Computed work function and density of states near the Fermi level of films that contain niobium

All values in the table come from PW91 calculations in GPAW 26.7.0, and they cover the work function and density of states near the Fermi level of 8 films that contain niobium. Relaxation of the structures was done earlier, with PBE.

| crystal | crystal structure | film | work function (eV) | DOS within 0.2 eV of the Fermi level (states/eV per atom) |
|---|---|---|---|---|
| HfTaNbC3(110) | I4mm | 9.1 Å | 3.518 | 0.2 |
| TaNb2C3(001) | I4/mmm | 20.2 Å | 3.752 | 0.3 |
| NbV(010) | Cmmm | 18.6 Å | 4.524 | 1.5 |
| Ta2NbC3(110) | – | 10 Å, Nb at the surface | 3.903 | 0.4 |
| NbN(11-20) | WC type | 5.9 Å | 4.048 | 0.6 |
| TaNbC2(11-20) | P-6m2 | 7.8 Å | 4.215 | 0.7 |
| NbMoAs2(010) | P2_1/m | 6.9 Å | 4.330 | 0.7 |
| TaNbAsP(100) | Imm2 | 10.1 Å | 4.652 | 0.6 |

Looking at density of states near the Fermi level, NbV(010) comes out highest at 1.5 states/eV per atom and HfTaNbC3(110) lowest at 0.2 states/eV per atom. Broadly speaking, a crystal with a higher density of states near the Fermi level also has a larger work function, but the pattern is not strict. Against this, TaNbC2(11-20) has a higher density of states near the Fermi level than TaNbAsP(100) (0.7 states/eV per atom against 0.6 states/eV per atom), while its work function is smaller: 4.215 eV against 4.652 eV. A mean density of states near the Fermi level of 0.4 states/eV per atom holds for the 5 crystals that contain tantalum, compared with 0.9 states/eV per atom for the others.